**Work function and surface energy for films that contain tungsten**

The table below lists the work function and surface energy of 8 films that contain tungsten, all calculated with PBEsol in Quantum ESPRESSO 7.5.

| crystal | crystal structure | film | work function (eV) | surface energy (J/m²) |
|---|---|---|---|---|
| TaW2(001) | Fmmm | 6.7 Å | 4.9 | 3.63 |
| W2C(001) | Pbcn | 5.2 Å | 4.1 | 3.51 |
| WMo3(010) | Immm | 6.7 Å | 4.8 | 3.34 |
| WMo2Si6(001) | Immm | 19.2 Å | 4.9 | 2.93 |
| WMo3N4(11-20) | P-6m2 | 4.3 Å | 4.2 | 2.75 |
| WSi2(0001) | P6_222 | 6.6 Å | 4.4 | 2.27 |
| Hf2W2N5(010) | C2/m | 4.3 Å | 3.0 | 1.44 |
| Cs2WCl6(110) | Fm-3m | 3.6 Å | 4.0 | 0.13 |

A mean work function of 4.6 eV is found for the 3 crystals that contain molybdenum, and one of 4.1 eV for the rest. On the whole, a higher surface energy goes with a larger work function in this table. Not every pair follows this. Although W2C(001) has a higher surface energy than WMo2Si6(001) (3.51 J/m² against 2.93 J/m²), its work function is smaller (4.1 eV against 4.9 eV).